Work function and mean nearest-neighbour distance of films with (100) faces

Each of the 17 films with (100) faces in the table was calculated with PBEsol using the unnamed code, and the columns give their work function and mean nearest-neighbour distance.

```
crystal            crystal structure                    film  work function (eV)  mean nearest-neighbour distance (Å)
TaNb3S8(100)                    Cmmm                   8.5 Å                5.23                               2.3517
VIr3(100)                     I4/mmm                   5.7 Å                5.11                               2.5901
PdSe2(100)                      Pa-3                   6.3 Å                5.03                               2.4628
NiCu5(100)                      C2/m                   6.1 Å                5.01                               2.4794
YSc2In2N5(100)                  C2/m                   4.7 Å                5.00                               2.1224
WGe2(100)                     I4/mmm                   8.3 Å                4.79                               2.6272
AlCu(100)                       C2/m                   3.9 Å                4.42                               2.4205
In3Au2Sn5Bi5(100)                  –  9 Å, Au at the surface                4.32                               2.9632
TiAl2(100)                      Cmmm                   5.9 Å                4.25                               2.7376
TaWMo(100)                      Fmm2                   7.9 Å                4.17                               2.6032
SrCu2Sb2(100)                 P4/nmm                   6.8 Å                4.11                               2.7245
Mg3RuC4(100)                    Immm                   5.1 Å                4.09                               1.7855
Zr3Hf2N5(100)                   C2/m                  18.5 Å                4.02                               2.1870
BaCu2As2(100)                 I4/mmm                   6.3 Å                3.85                               2.5376
Hf2In5(100)                   P4/mbm                  10.2 Å                3.84                               2.9471
HfTiSi2(100)                  Pmn2_1                   9.2 Å                3.78                               2.4865
ZrTiSi2(100)                  P2_1/m                  10.3 Å                3.65                               2.5475
```

- Of the crystals listed, In3Au2Sn5Bi5(100) has the largest mean nearest-neighbour distance, 2.9632 Å, and Mg3RuC4(100) the smallest, 1.7855 Å.
- The work function does not follow the mean nearest-neighbour distance in any recognisable way here.
- Although the mean nearest-neighbour distance is almost equal for VIr3(100) (2.5901 Å) and ZrTiSi2(100) (2.5475 Å), the work function differs markedly, 5.11 eV against 3.65 eV.